# Listing of density of states near the Fermi level, surface energy and work function for films with (010) faces

The density of states near the Fermi level, surface energy and work function of 9 films with (010) faces follow, all computed in VASP with PBE.

```
crystal          crystal structure    film  DOS within 0.2 eV of the Fermi level (states/eV per atom)  surface energy (J/m²)  work function (eV)
Ba2AlAs(010)                  Amm2  10.2 Å                                                       0.90                   0.60               2.745
RbRu2Ge2(010)                 Fddd   5.3 Å                                                       1.03                   0.99               3.023
Ca2AgSi(010)                  Amm2   5.9 Å                                                       0.71                   0.68               3.046
ZrTa2C3(010)                  Immm   6.8 Å                                                       0.22                   1.47               3.334
Zr3RuW2Si3(010)               Amm2   6.1 Å                                                       0.88                   2.56               3.867
InSb(010)                     Pmmn  15.2 Å                                                       0.54                   0.25               4.256
TaW2CN2(010)                  Amm2  17.6 Å                                                       0.32                   2.38               4.595
CoNiB2(010)                   Amm2   5.8 Å                                                       0.69                   2.74               4.922
PtRu2(010)                    Immm   7.6 Å                                                       1.47                   2.79               4.969
```

The density of states near the Fermi level is highest for PtRu2(010), at 1.47 states/eV per atom, and lowest for ZrTa2C3(010), at 0.22 states/eV per atom. The table shows no consistent connection between density of states near the Fermi level and surface energy.